Gap between filled and empty levels and defect formation energy for a set of point defects in crystals that contain nitrogen

Here are calculated values for 14 point defects in crystals that contain nitrogen, covering gap between filled and empty levels and defect formation energy, obtained with PBE using GPAW.

| crystal | crystal structure | defect | gap between filled and empty levels (eV) | defect formation energy (eV) |
|---|---|---|---|---|
| Sc4InN5 | C2/m | N vacancy (next to 2 In and 4 Sc), cell of 29 atoms | 0.000 | 2.111 |
| Si3Ge3N8 | P-6 | Si vacancy, cell of 27 atoms | 0.000 | 11.120 |
| AlAuC2N4 | C2/m | Al interstitial, cell of 25 atoms | 0.000 | 1.868 |
| YSc3AlN5 | R3m | N vacancy (site 3 of 5), cell of 29 atoms | 0.000 | 2.591 |
| Ge3Sn3N8 | Pm | Sn vacancy (site 1 of 3), cell of 27 atoms | 0.000 | 7.671 |
| BN | I-4m2 | N vacancy, −2% biaxial strain in the (001) plane, cell of 31 atoms | 0.149 | 7.126 |
| AlN | wurtzite | Al vacancy, cell of 35 atoms | 0.350 | 9.101 |
| Si3N4 | P31c | N-on-Si antisite (site 2 of 2), cell of 28 atoms | 0.437 | 7.151 |
| Y2ScInN4 | I-4m2 | Y-on-Sc antisite, cell of 32 atoms | 0.858 | 0.185 |
| ScAlN2 | R-3m | Al-on-Sc antisite, cell of 28 atoms | 1.114 | 1.599 |
| TaNO | P2_1/c | O interstitial, cell of 25 atoms | 1.625 | 1.887 |
| Al3InN4 | P3m1 | Al-on-In antisite, cell of 32 atoms | 1.841 | -3.540 |
| Mg2SiSnN4 | I-4 | Si-on-Sn antisite, cell of 40 atoms | 2.144 | -2.683 |
| Si2GeN4 | P2_1/m | Si-on-Ge antisite, cell of 28 atoms | 3.564 | -2.422 |

On the whole, a higher defect formation energy goes along with a smaller gap between filled and empty levels in this set. This does not hold for the N-on-Si antisite in Si3N4 and the Al interstitial in AlAuC2N4: the defect formation energy of the N-on-Si antisite in Si3N4 is higher (7.151 eV compared with 1.868 eV), but its gap between filled and empty levels is larger, 0.437 eV against 0.000 eV. Likewise, the defect formation energy of the Al vacancy in AlN is higher than that of the N vacancy in Sc4InN5 (9.101 eV compared with 2.111 eV), although its gap between filled and empty levels (0.350 eV) is larger than the 0.000 eV found for the N vacancy in Sc4InN5.

The defect energies are for neutral defects, with atoms exchanged with the pure elements.